# Calculated defect formation energy and outward shift of the neighbours for aluminium vacancies

The table holds the defect formation energy and outward shift of the neighbours of 10 aluminium vacancies. All values are my own calculations with SevenNet-0, run in SevenNet 0.13.0.

\begin{tabular}{lrrrr}
\hline
crystal & crystal structure & defect & defect formation energy (eV) & mean outward shift of neighbours (Å) \\
\hline
TiAl3O6 & R3 & Al vacancy (site 1 of 3), cell of 39 atoms & 0.4 & 0.18 \\
TiNbAl6 & C2/m & Al vacancy (next to 8 Al, 1 Nb and 3 Ti), cell of 23 atoms & 1.4 & -0.04 \\
Al3In2P5 & R3m & Al vacancy (site 1 of 3), cell of 29 atoms & 2.7 & -0.65 \\
TiTaAl2 & Amm2 & Al vacancy (next to 4 Al, 6 Ta and 2 Ti), cell of 23 atoms & 2.8 & 0.00 \\
ZrHfAl4C5 & R3m & Al vacancy (site 4 of 4), cell of 32 atoms & 4.8 & 0.14 \\
YSc2Al2N5 & R3m & Al vacancy (site 1 of 2), cell of 39 atoms & 6.5 & 0.14 \\
AlBN2 & P-4m2 & Al vacancy, cell of 63 atoms & 6.6 & 0.11 \\
YScAl4N6 & Cm & Al vacancy (site 2 of 2), cell of 35 atoms & 7.8 & 0.31 \\
Al5GaN6 & P3m1 & Al vacancy (site 5 of 5), cell of 47 atoms & 8.9 & 0.31 \\
Sc2AlGaO6 & R3 & Al vacancy, cell of 39 atoms & 12.0 & 0.24 \\
\hline
\end{tabular}

- In this set the defect formation energy is lowest for the Al vacancy in TiAl3O6 (0.4 eV) and highest for the Al vacancy in Sc2AlGaO6 (12.0 eV).
- As a rule, a larger outward shift of the neighbours goes with a higher defect formation energy in this table.
- Compare the Al vacancy in TiAl3O6 with the Al vacancy in TiTaAl2: the first has the larger outward shift of the neighbours (0.18 Å against 0.00 Å) and still the lower defect formation energy (0.4 eV against 2.8 eV).
- The 3 crystals that contain titanium have a mean defect formation energy of 1.5 eV, the others one of 7.0 eV.